Calculated values of defect formation energy and density of states near the Fermi level follow for 12 point defects in crystals that contain ruthenium. Method: PBE. Program: Quantum ESPRESSO 7.5.

\begin{tabular}{lrrrr}
\hline
crystal & crystal structure & defect & defect formation energy (eV) & DOS within 0.4 eV of the Fermi level (states/eV per atom) \\
\hline
IrRu & P4/mmm & Ru-on-Ir antisite, cell of 32 atoms & 0.11 & 0.968 \\
BaRu2As2 & I4/mmm & Ba vacancy, cell of 24 atoms & 2.95 & 0.471 \\
PdRuSi4 & R-3m & H interstitial, cell of 25 atoms & 0.23 & 0.288 \\
NbRu3O8 & Cmmm & Ru vacancy (site 1 of 2), cell of 23 atoms & 2.44 & 0.563 \\
CoNi2RuSi8 & P4/mmm & Si interstitial, cell of 25 atoms & 2.16 & 0.229 \\
IrRu3O8 & C2/m & O vacancy (site 3 of 3), cell of 23 atoms & 3.60 & 0.638 \\
Ni3RuSi8 & Pm-3m & Si vacancy, cell of 23 atoms & 1.66 & 0.349 \\
Ti4TaNbRu6 & I4mm & Ta-on-Ru antisite (next to 2 Nb and 6 Ti), cell of 24 atoms & 0.75 & 0.459 \\
RuMo & WC type & Mo-on-Ru antisite, cell of 36 atoms & 0.95 & 0.994 \\
RbLaRu2O6 & P4/mmm & O vacancy (site 3 of 3), cell of 29 atoms & 3.66 & 0.627 \\
Ru3PbO8 & Cmmm & O vacancy (next to 1 O, 1 Pb and 2 Ru), cell of 23 atoms & 2.01 & 0.677 \\
Al4CuRu & P4/mmm & Cu-on-Al antisite, cell of 24 atoms & 0.47 & 0.383 \\
\hline
\end{tabular}

The density of states near the Fermi level and the defect formation energy show no obvious connection here.

Defect energies here are for neutral defects, with atoms exchanged with the pure elements.